The table below lists the maximum atomic spin moment, degree of spin polarisation near the Fermi level and density of states near the Fermi level of 7 crystals of two elements. All values were calculated with vdW-DF2 in SIESTA 5.4.2. The crystal structures had been relaxed beforehand with PBEsol.

| crystal | structure | max. spin moment of an atom (μB) | degree of spin polarisation (%) | DOS within 0.2 eV of the Fermi level (states/eV per atom) |
|---|---|---|---|---|
| FeCo2 | R3m | 2.69 | 40.0 | 0.98 |
| Fe3Ni2 | R-3m | 2.62 | 69.2 | 1.01 |
| FeNi3 | P4/mmm | 2.57 | 70.4 | 1.13 |
| Co2Ni | CdI2 type | 1.59 | 67.8 | 0.90 |
| Ru3Si | Fm-3m | 0.96 | 7.3 | 1.31 |
| NiPd | R-3m | 0.78 | 79.0 | 1.48 |
| Mn3Ga | Pm-3n | 0.43 | 38.3 | 1.41 |

Of the crystals in the table, FeCo2 had the largest maximum atomic spin moment, at 2.69 μB, and Mn3Ga the smallest, at 0.43 μB. Crystals with a larger maximum atomic spin moment generally had a lower density of states near the Fermi level. An exception to this tendency was Fe3Ni2: its maximum atomic spin moment was larger than that of Co2Ni (2.62 μB against 1.59 μB), yet its density of states near the Fermi level was higher (1.01 states/eV per atom against 0.90 states/eV per atom).